Sheets that contain sulfur: band gap and mean nearest-neighbour distance

Below are the band gap and mean nearest-neighbour distance of 11 sheets that contain sulfur. All values were calculated with vdW-DF-C09, using SIESTA.

| crystal | form | band gap (eV) | mean nearest-neighbour distance (Å) |
|---|---|---|---|
| Sn3Se2S4 | 2 layers | 0.8 | 2.63 |
| LuVS6 | 2 layers | 0.0 | 2.30 |
| Al2Ge2S5 | 2 layers | 0.0 | 2.52 |
| NbPtS4 | single layer | 0.0 | 2.43 |
| ReSeS | single layer | 0.0 | 2.44 |
| WS2 | single layer | 0.0 | 2.42 |
| HfSeS | single layer | 0.7 | 2.58 |
| HfSnSe2S2 | single layer | 0.0 | 2.62 |
| NbTeS | 2 layers | 0.0 | 2.59 |
| GaS | 3 layers | 1.9 | 2.36 |
| Zr3SnS8 | single layer | 0.0 | 2.57 |

The largest mean nearest-neighbour distance belongs to Sn3Se2S4 (2.63 Å), the smallest mean nearest-neighbour distance to LuVS6 (2.30 Å). The mean nearest-neighbour distance does not follow the band gap in any evident way in this table.